### Crystals that contain germanium, computed mean nearest-neighbour distance, formation energy and minimum direct gap

Calculated values of mean nearest-neighbour distance, formation energy and minimum direct gap for 8 crystals that contain germanium follow. Method: r2SCAN. Program: VASP.

| crystal | structure | mean nearest-neighbour distance (Å) | formation energy (eV/atom) | minimum direct gap (eV) |
|---|---|---|---|---|
| RbGeBr3 | cubic perovskite | 2.9709 | -1.29 | 0.568 |
| ZrGeO3 | P4mm | 2.0518 | -2.43 | 2.522 |
| ZrGeSn2O8 | Cmm2 | 1.9720 | -2.30 | 2.583 |
| ZnGeO3 | R3c | 1.8968 | -1.73 | 2.380 |
| ZrHfTiGeO8 | I-4 | 1.8674 | -3.15 | 3.943 |
| ZnGeO3 | Amm2 | 1.8011 | -1.71 | 1.943 |
| Si2GeC5 | Cm | 1.7448 | 0.22 | 2.045 |
| GeO2 | Cc | 1.7404 | -1.75 | 4.210 |

ZrHfTiGeO8 sits at the bottom in formation energy with -3.15 eV/atom. Si2GeC5 sits at the top with 0.22 eV/atom. Where the formation energy is higher, the minimum direct gap is usually smaller. Compare GeO2 and ZrGeO3: formation energy -1.75 eV/atom against -2.43 eV/atom, minimum direct gap 4.210 eV against 2.522 eV. Despite the higher formation energy, GeO2 has the larger minimum direct gap. The mean formation energy is -2.63 eV/atom among the 3 crystals that contain zirconium and -1.25 eV/atom among the others.